# Comparing point defects in crystals that contain copper by density of states near the Fermi level, change in volume per atom and distance to the site's neighbours

Below you will find 12 point defects in crystals that contain copper. Their density of states near the Fermi level, change in volume per atom and distance to the site's neighbours were calculated with PBEsol, and VASP was the program used.

| crystal | crystal structure | defect | DOS within 0.4 eV of the Fermi level (states/eV per atom) | change in volume (%) | mean distance to neighbours (Å) |
|---|---|---|---|---|---|
| Cu3Ag | C2/m | 8.33% Pd | 0.29 | 1.760 | 2.648 |
| Al2NiCu | P4/mmm | 25% Pt | 0.25 | 2.888 | 2.573 |
| TiAlCu2 | Heusler | 25% V | 0.55 | -0.868 | 2.566 |
| Fe2Co3Cu3 | P-4m2 | 8.33% Ni | 0.81 | 0.029 | 2.487 |
| Ni2CuAu3Sn2 | Amm2 | Ag-doped, cell of 32 atoms | 0.52 | -0.724 | 2.801 |
| Al5Cu3Ag2 | Cm | 25% Pt | 0.24 | -1.031 | 2.721 |
| Ti2CuAu | P4mm | 25% Zr | 0.60 | 5.054 | 2.955 |
| BaCu2As2 | I4/mmm | Sn-doped, cell of 25 atoms | 0.40 | 1.649 | 2.618 |
| LaCu5 | P6/mmm | 3.33% Au | 0.59 | 1.057 | 2.617 |
| InCu3O2 | R-3m | Zn-doped, cell of 24 atoms | 0.17 | -4.232 | 1.983 |
| Al3Cu2Ru | Pmma | Pb-doped, cell of 24 atoms | 0.35 | 3.635 | 2.844 |
| NiCu | WC type | 5.56% Co | 1.14 | -0.059 | 2.468 |

Within this table, knowing the density of states near the Fermi level of a crystal does not help to predict its change in volume per atom in any clear way. Even with almost the same density of states near the Fermi level, 0.60 states/eV per atom for Ti2CuAu with 25% Zr and 0.59 states/eV per atom for LaCu5 with 3.33% Au, these two crystals differ clearly in change in volume per atom, at 5.054 % and 1.057 %. A quick scan shows that the density of states near the Fermi level ranges from 0.17 states/eV per atom for Zn-doped InCu3O2 up to 1.14 states/eV per atom for NiCu with 5.56% Co.